### Overview of minimum direct gaps in crystals of space group P3m1

This page collects the minimum direct gaps of 10 crystals of space group P3m1, as calculated with B3LYP in VASP. For the structures, we used geometries relaxed with PBE. No calculation is needed for the mean atomic mass, which is fixed by the chemical formula.

| crystal | mean atomic mass (u) | minimum direct gap (eV) |
|---|---|---|
| Al2GaInN4 | 36.8 | 2.6 |
| YScInN3 | 48.5 | 3.6 |
| ZnHgS2 | 82.5 | 1.7 |
| ScBiO3 | 60.4 | 2.7 |
| YAl2GaN4 | 33.6 | 3.7 |
| AlIn5N6 | 57.1 | 1.3 |
| YScGaN3 | 40.9 | 3.4 |
| Al8Sb3As3P2 | 54.2 | 1.3 |
| In8Sb3As3P2 | 98.2 | 0.4 |
| Ga8Sb3As3P2 | 75.6 | 0.4 |

There is a general tendency here: where the mean atomic mass is higher, the minimum direct gap is usually smaller. One exception is YScInN3 against Al2GaInN4: YScInN3 has the higher mean atomic mass (48.5 u against 36.8 u), yet its minimum direct gap is larger, at 3.6 eV compared with 2.6 eV. Likewise, ScBiO3 and Al8Sb3As3P2 do not follow the trend. The mean atomic mass of ScBiO3 is higher, at 60.4 u against 54.2 u for Al8Sb3As3P2, yet the minimum direct gap of ScBiO3, 2.7 eV, is larger than that of Al8Sb3As3P2, 1.3 eV. Taking only the 3 crystals that contain yttrium, the mean minimum direct gap is 3.6 eV. For the others it is 1.5 eV.